Computed net spin moment per atom and formation energy for crystals of space group P4mm that contain platinum

Each row of the table is one of 9 crystals of space group P4mm that contain platinum, and the columns give the net spin moment per atom and formation energy. These values were obtained by calculation with PBE in VASP 6.6.1.

| crystal | net moment per atom (μB) | formation energy (eV/atom) |
|---|---|---|
| Fe2Co2NiPt | 1.667 | -0.059 |
| FeCo2Ni4Pt | 1.137 | -0.062 |
| Mn2FeNi4Pt | 1.573 | -0.028 |
| Mn2Fe3Ni4Pt | 1.821 | -0.055 |
| MnNi3Pt4 | 0.827 | -0.144 |
| MnFeCo2Ni2Pt2 | 1.386 | -0.115 |
| Fe6Co6NiPt | 1.998 | -0.041 |
| Al2CoPtRu2 | 0.402 | -0.391 |
| FeNiPtMo | 0.844 | -0.118 |

The largest net spin moment per atom belongs to Fe6Co6NiPt (1.998 μB), the smallest to Al2CoPtRu2 (0.402 μB). A crystal with a higher formation energy will, more often than not, also have a larger net spin moment per atom. Mn2FeNi4Pt and Mn2Fe3Ni4Pt run against this tendency. Mn2FeNi4Pt has the higher formation energy of the two (-0.028 eV/atom and -0.055 eV/atom), while its net spin moment per atom is smaller (1.573 μB and 1.821 μB).

Calculations like these do not tell us whether all of these crystals can actually be made. Some of them exist only on paper.